Calculations with PBEsol, run in VASP, supplied the elastic constant C33 and Fermi velocity of the 9 crystals of two elements collected in the table below.

```
crystal,structure,C33 (GPa),mean Fermi velocity (×10⁵ m/s)
WMo3,P4/mmm,515.5,4.82
CuIr,P-3m1,392.5,4.07
MoGe2,I4/mmm,367.4,4.00
TiMo3,R-3m,307.6,5.47
AuPd,P4/mmm,226.0,5.06
In2Ir,P4/mmm,224.1,8.12
TlPd3,I4/mmm,193.4,6.50
GaSb,R-3m,102.0,12.89
PbTe,WC type,94.3,5.12
```

Broadly speaking, a higher elastic constant C33 goes hand in hand with a lower Fermi velocity in this table. In2Ir and PbTe go against the tendency: In2Ir has the higher elastic constant C33 of the two (224.1 GPa against 94.3 GPa), while its Fermi velocity is higher (8.12 ×10⁵ m/s against 5.12 ×10⁵ m/s).